**Band gaps of crystals that contain sulfur**

Here you find calculated band gaps for 10 crystals that contain sulfur. The method is LAK, and the program is VASP. The crystal structures were relaxed beforehand with another method, PBEsol. No calculation is needed for the mean atomic mass. The formula gives it. Keep in mind that some of these crystals exist only on paper. Calculations like these cannot tell whether all of them can be made.

```
crystal    structure  mean atomic mass (u)  band gap (eV)
VAlS3            R32                  34.8            0.0
Mg4TeSeS2       Cmmm                  46.0            1.6
CsRbSCl6    P4_2/mmc                  51.5            2.4
NbInS4          R-3m                  56.0            0.0
La2TiFeS6      Fm-3m                  57.4            0.4
W3MoS12       P4/mmm                  64.5            0.0
In2S3           P6_1                  65.2            2.6
FeTeS         Pmn2_1                  71.8            0.7
BaCd2S3         Cmmm                  76.4            0.3
Pb4Se3S        Pm-3m                 137.2            0.7
```

The band gap does not tell you much about the mean atomic mass here. We see no clear trend.